Here we collect 14 crystals that contain oxygen and their band gap, effective hole mass, Poisson's ratio and transverse speed of sound. Every value was calculated with PBE, using the unnamed plane-wave code.

| crystal | structure | band gap (eV) | hole mass (mₑ) | Poisson's ratio | transverse speed of sound (km/s) |
|---|---|---|---|---|---|
| HfTiPb2O6 | P4mm | 2.51 | 0.6 | 0.31 | 2.16 |
| ScGa3O6 | R3 | 3.08 | 2.0 | 0.32 | 3.76 |
| ScAlO3 | P4/mbm | 2.22 | 0.7 | 0.25 | 5.38 |
| HfGeO4 | P2_1/c | 2.38 | 2.0 | 0.28 | 3.68 |
| ZrHfSiGeO8 | Pmmm | 1.33 | 2.7 | 0.29 | 4.03 |
| ZrHf3O8 | P2/m | 3.75 | 2.1 | 0.29 | 3.49 |
| Sc4S3O3 | R32 | 1.38 | 0.7 | 0.32 | 3.74 |
| ScZnGaO4 | Imma | 2.57 | 1.3 | 0.30 | 3.74 |
| MgGeO3 | C2/m | 2.71 | 3.0 | 0.26 | 3.96 |
| HfCd2SnO6 | R3 | 1.84 | 2.5 | 0.30 | 3.03 |
| TiSi3O8 | P2/m | 1.21 | 1.7 | 0.22 | 6.38 |
| BaSrZrTiO6 | F-43m | 2.39 | 1.2 | 0.26 | 4.01 |
| InCu7O4 | C2/m | 0.52 | 1.5 | 0.45 | 1.18 |
| Ti2Sn3O10 | Cmmm | 1.65 | 1.7 | 0.29 | 4.04 |

There is a rough trend that the Poisson's ratio is lower where the transverse speed of sound is higher. ScGa3O6 and ZrHf3O8 go the other way. Although the transverse speed of sound of ScGa3O6 (3.76 km/s) is higher than that of ZrHf3O8 (3.49 km/s), the Poisson's ratio of ScGa3O6 (0.32) is higher than that of ZrHf3O8 (0.29).